The table below gives the minimum direct gap, mean nearest-neighbour distance and density of 12 crystals of four elements, all calculated with WC in Quantum ESPRESSO.

```
crystal             minimum direct gap (eV)  mean nearest-neighbour distance (Å)  density (g/cm³)
AlInCu2O4 (P2/m)                      1.148                               1.8827             5.90
YGaCO (P6_3mc)                        2.535                               2.0564             5.74
Na2TaNbO6 (Fm-3m)                     1.928                               2.1357             5.62
BaZr2SnO6 (Amm2)                      3.373                               2.1308             6.08
KLiMgTe2 (I-4m2)                      2.302                               3.0004             3.58
TaNbAg2O6 (R-3)                       1.513                               2.0670             8.11
LaYMgO4 (I4mm)                        2.793                               2.0664             5.94
Na2TaNbO6 (R-3)                       2.318                               2.0688             5.79
In4I2BrCl (Cm)                        0.887                               3.0675             5.37
MgSc4CdO8 (F-43m)                     3.545                               2.0841             4.25
Cs2LaAgCl6 (Fm-3m)                    3.803                               2.9161             3.78
GaInCu2O4 (P2/m)                      0.591                               1.8910             6.38
```

A higher density generally goes with a smaller mean nearest-neighbour distance in this table, with some exceptions. Compared with YGaCO, BaZr2SnO6 has the higher density (6.08 g/cm³ against 5.74 g/cm³) and yet the larger mean nearest-neighbour distance (2.1308 Å against 2.0564 Å). TaNbAg2O6 and AlInCu2O4 also depart from the tendency: TaNbAg2O6 has the higher density (8.11 g/cm³ against 5.90 g/cm³), yet its mean nearest-neighbour distance of 2.0670 Å is larger than the 1.8827 Å of AlInCu2O4. At one end of the range stands In4I2BrCl, with a mean nearest-neighbour distance of 3.0675 Å. At the other stands AlInCu2O4, with 1.8827 Å. It should be borne in mind that calculations of this sort cannot establish whether all of these crystals can be made. Some exist only on paper.